For 14 crystals that contain platinum, the formation energy, density and volume per atom were calculated with PET-MAD-S 1.6. The calculations were done in UPET. The table shows the results.

```
crystal     structure  formation energy (eV/atom)  density (g/cm³)  volume per atom (Å³)
ZrPtS4           Imma                      -1.050            5.262                21.803
PtTeS           F-43m                      -0.448            7.842                25.038
PtSe      zinc blende                      -0.016           10.151                22.416
PdPtSiGe           Pm                      -0.526           10.692                15.616
PtTe             R-3m                      -0.390           11.341                23.623
PtBiTe          P2_13                      -0.379           11.595                25.379
PtMo3           Pm-3n                      -0.108           12.931                15.505
ZnPt        NiAs type                      -0.396           13.113                16.492
PtRhMo2          P4mm                      -0.100           13.529                15.032
LuTaZnPt         P4mm                      -0.469           14.159                18.072
PtRu2            Immm                       0.026           15.656                14.043
CuPt             P3m1                      -0.113           15.742                13.641
Pt6Si2Ge          P-6                      -0.550           16.090                14.899
InPt7           Fm-3m                      -0.217           19.534                15.731
```

In most cases, a higher density goes with a smaller volume per atom. One exception can be seen when PtBiTe is compared with ZrPtS4. PtBiTe has the higher density, 11.595 g/cm³ against 5.262 g/cm³. But its volume per atom is larger, 25.379 Å³ against 21.803 Å³. PtBiTe is denser than ZrPtS4. This happens although PtBiTe has the larger volume per atom. Its mean atomic mass of 177 u is higher than the 69 u of ZrPtS4. That mass difference is the whole explanation. The table spans values of the volume per atom from 13.641 Å³ to 25.379 Å³. The top value is found for PtBiTe. The bottom value is found for CuPt. A mean volume per atom of 24.680 Å³ is found for the 3 crystals that contain tellurium. The remaining crystals give a mean of 16.659 Å³.